Formation energies for crystals of three elements: calculated values

The following table holds calculated values of the formation energies for 11 crystals of three elements. The calculations were done with LDA in Quantum ESPRESSO 7.5. The mean atomic mass is listed for reference. It follows from the formula and is not a result of the calculations.

```
crystal     structure  formation energy (eV/atom)  mean atomic mass (u)
CuSbI4           P2/m                       -0.53                   115
Ta2NbP3          Ima2                       -0.43                    91
HgCdTe2          P3m1                       -0.22                   142
K2IBr            C2/m                       -1.87                    71
Li2Ge2O5         Ccc2                       -2.13                    27
Ni3Ru2Si10     I4/mmm                       -0.43                    44
Mg4Te3Se        P-43m                       -0.93                    70
WMo3N4          P-6m2                       -0.78                    66
Na3TaO8         I-42m                       -1.64                    31
Co2NiSi6         Immm                       -0.59                    38
CdNiPt2          C2/m                       -0.11                   140
```

- The formation energy ranges from -2.13 eV/atom for Li2Ge2O5 to -0.11 eV/atom for CdNiPt2.
- A tendency can be seen for the mean atomic mass to be higher where the formation energy is higher.
- This does not hold for Co2NiSi6 and K2IBr. The formation energy of Co2NiSi6 is higher (-0.59 eV/atom against -1.87 eV/atom), but its mean atomic mass is lower, at 38 u against 71 u.
- Likewise, Ni3Ru2Si10 does not follow the tendency when set beside Mg4Te3Se. At -0.43 eV/atom, its formation energy is higher than the -0.93 eV/atom of Mg4Te3Se, while its mean atomic mass (44 u) is lower than that of Mg4Te3Se (70 u).
- The mean formation energy is -0.38 eV/atom among the 3 crystals that contain nickel and -1.07 eV/atom among the others.